Below are 12 crystals of space group P3m1. Their density, volume per atom and formation energy come from LDA calculations run in CP2K. The column for mean atomic mass is taken from the formula alone.

```
crystal      density (g/cm³)  volume per atom (Å³)  mean atomic mass (u)  formation energy (eV/atom)
AlBiS3                  4.80                22.968                    66                       -0.71
GaInSb2                 5.77                30.789                   107                       -0.10
Si3Ge                   3.25                20.049                    39                        0.02
GaInP2                  4.60                22.262                    62                       -0.28
Ga3In3As2N4             6.34                16.571                    63                       -0.11
GaInAs2                 5.58                24.895                    84                       -0.23
Ge11Sn                  5.58                22.763                    76                        0.03
Ga3InAs4                5.50                23.535                    78                       -0.27
Zn3HgTe2Se2             6.45                26.059                   101                       -0.40
Al4SbAsN2               4.39                15.715                    42                       -0.68
Al2BN3                  3.40                 8.705                    18                       -1.43
Zn5CdS6                 4.47                19.569                    53                       -0.88
```

Sorting by density roughly sorts by mean atomic mass as well, in the same direction. One case against the tendency: Ga3In3As2N4 has a density of 6.34 g/cm³ and Ga3InAs4 one of 5.50 g/cm³, but the mean atomic mass of Ga3In3As2N4 (63 u) is lower than that of Ga3InAs4 (78 u). Ga3InAs4 has the heavier atoms but still the lower density. This follows from the larger volume per atom in Ga3InAs4: 23.535 Å³, against 16.571 Å³ in Ga3In3As2N4. Density is mean atomic mass over volume per atom, and the volume difference outweighs the mass difference. The series GaInP2 4.60 g/cm³, GaInAs2 5.58 g/cm³, GaInSb2 5.77 g/cm³ differs in one element only, taken from successive rows of one group. The density rises throughout. The density is almost equal for Ga3In3As2N4 (6.34 g/cm³) and Zn3HgTe2Se2 (6.45 g/cm³), but the mean atomic mass is 63 u for the first and 101 u for the second.